For 17 point defects in crystals that contain tin, I ran PBEsol calculations in VASP and collected the maximum shift of a host atom, defect formation energy and outward shift of the neighbours in the table below.

| crystal | crystal structure | defect | max. shift of a host atom (Å) | defect formation energy (eV) | mean outward shift of neighbours (Å) |
|---|---|---|---|---|---|
| VSnO4 | Cmmm | O vacancy (next to 1 Sn and 2 V), cell of 23 atoms | 0.38 | 4.127 | 0.295 |
| Hf2SiSnO8 | I-4m2 | Hf vacancy (8-fold site), cell of 23 atoms | 0.40 | 18.029 | 0.276 |
| Zr2SnC | P6_3/mmc | C vacancy, cell of 31 atoms | 0.07 | 3.086 | 0.069 |
| Ni4CuAgSn2 | R-3m | Ni-on-Cu antisite, cell of 32 atoms | 0.03 | 0.063 | 0.009 |
| Sn2SO3 | R-3m | S-on-Sn antisite (6-fold site), cell of 24 atoms | 0.50 | 3.718 | −0.018 |
| Zr2NiPtSn2 | R3m | Ni-on-Sn antisite (10-fold site), cell of 24 atoms | 0.09 | 3.543 | −0.036 |
| MgSn2Br6 | P-31m | Sn vacancy, cell of 26 atoms | 0.47 | 1.925 | −0.039 |
| InAg9AuSn | P4mm | Ag vacancy (next to 8 Ag and 4 Au), cell of 23 atoms | 0.08 | 0.882 | −0.048 |
| SnPb4Te5 | C2/m | Sn-on-Pb antisite (site 1 of 2), cell of 30 atoms | 0.06 | 0.199 | −0.052 |
| MgSn2Pb3Se6 | P3m1 | Se vacancy (site 5 of 6), cell of 35 atoms | 0.16 | 2.104 | −0.122 |
| Sn4Se3S5 | R3m | S-on-Sn antisite (next to 3 S and 3 Se), cell of 24 atoms | 0.15 | 2.354 | −0.126 |
| Si3Ge4Sn3 | R3m | Ge-on-Sn antisite (next to 1 Ge and 3 Si), cell of 30 atoms | 0.14 | −0.165 | −0.136 |
| Ge7Sn3 | R3m | Ge-on-Sn antisite (site 1 of 3), cell of 30 atoms | 0.18 | −0.366 | −0.139 |
| Si3GeSn2N8 | Pm | Ge-on-Sn antisite (site 1 of 2), cell of 28 atoms | 0.22 | −1.437 | −0.151 |
| Si3Ge3SnC | Pmm2 | Si-on-Sn antisite, cell of 32 atoms | 0.20 | −0.379 | −0.192 |
| SnSiO4 | C222_1 | Si-on-Sn antisite, cell of 24 atoms | 0.35 | −4.501 | −0.320 |
| Si3Sn | R3m | Sn vacancy, cell of 27 atoms | 0.76 | 2.267 | −0.598 |

The outward shift of the neighbours ranges from −0.598 Å for the Sn vacancy in Si3Sn up to 0.295 Å for the O vacancy in VSnO4. There is a tendency for the outward shift of the neighbours to be larger where the defect formation energy is higher.

The trend breaks for the S-on-Sn antisite in Sn4Se3S5 and the Ni-on-Cu antisite in Ni4CuAgSn2. Although the S-on-Sn antisite in Sn4Se3S5 has the higher defect formation energy of the two (2.354 eV and 0.063 eV), its outward shift of the neighbours is smaller, at −0.126 Å against 0.009 Å. Of these crystals, 4 contain oxygen. Their mean outward shift of the neighbours is 0.058 Å, while the others have a mean of −0.120 Å. Only neutral defects are considered, with the pure elements as the source and sink of atoms.